The table below lists the calculated formation energy and maximum zone-centre phonon frequency without LO shift of 10 crystals of space group R-3m that contain oxygen, obtained with LDA in SIESTA 5.4.2. Unlike the other columns, the mean atomic mass comes from the formula alone rather than from the calculations.

```
crystal,mean atomic mass (u),formation energy (eV/atom),"max. phonon at Γ, no LO shift (cm⁻¹)"
InAuO2,86,-1.206,645
AgAuO2,84,-0.077,543
InAgO2,64,-1.288,626
YAgO2,57,-2.585,628
InCuO2,53,-1.349,686
CuPdO2,50,-0.699,639
CoPdO2,49,-1.196,708
KInO2,46,-1.620,524
NaInO2,42,-1.709,549
ZrNbO4,41,-3.447,590
```

At one end of the range sits CoPdO2, with a maximum zone-centre phonon frequency without LO shift of 708 cm⁻¹. At the other end is KInO2, with 524 cm⁻¹. We find no consistent pattern linking the formation energy to the maximum zone-centre phonon frequency without LO shift in this table. When a single element is replaced by the next heavier member of its group, the maximum zone-centre phonon frequency without LO shift does not change in one direction (InCuO2 686 cm⁻¹, InAgO2 626 cm⁻¹, InAuO2 645 cm⁻¹).